This table summarizes formation energy, density of states near the Fermi level, density and volume per atom of 14 crystals that contain gold, as computed at the TPSS level with VASP.

```
crystal       structure  formation energy (eV/atom)  DOS within 0.2 eV of the Fermi level (states/eV per atom)  density (g/cm³)  volume per atom (Å³)
LiGaAuPt          F-43m                      -0.434                                                      0.328             12.7                  15.3
Au3Si             Fm-3m                       0.159                                                      0.182             15.0                  17.1
In4Au3Sn2         P-3m1                      -0.162                                                      0.359              9.7                  24.6
ThAl2Au2         P4/nmm                      -0.695                                                      0.401             11.2                  20.1
BeAu          CsCl type                      -0.129                                                      0.235             13.3                  12.8
MgAuSn     half-Heusler                      -0.409                                                      0.342              8.3                  22.6
TiAlAu         P6_3/mmc                      -0.494                                                      0.916              9.3                  16.2
In4Au3Sn2          P3m1                      -0.162                                                      0.356              9.7                  24.5
In2Ni3Au         P6/mmm                       0.006                                                      0.799             10.0                  16.6
Au3Pb             Fm-3m                       0.036                                                      0.247             16.5                  20.1
BeAu              P2_13                      -0.143                                                      0.235             13.2                  12.9
CdAu3             Fm-3m                      -0.102                                                      0.276             16.1                  18.1
Au3Sn             Fm-3m                      -0.062                                                      0.210             15.4                  19.1
In2AuSn2           I4mm                      -0.069                                                      0.457              9.0                  24.4
```

Where the density of states near the Fermi level is higher, the density is usually lower. An exception is In2Ni3Au, whose density of states near the Fermi level of 0.799 states/eV per atom exceeds that of MgAuSn (0.342 states/eV per atom), yet whose density (10.0 g/cm³) is higher than that of MgAuSn (8.3 g/cm³). Au3Pb and Au3Si also deviate from this trend. Although Au3Pb has the higher density of states near the Fermi level (0.247 states/eV per atom against 0.182 states/eV per atom for Au3Si), its density is higher, at 16.5 g/cm³ compared with 15.0 g/cm³. We find the lowest density of states near the Fermi level for Au3Si, 0.182 states/eV per atom, and the highest for TiAlAu, 0.916 states/eV per atom.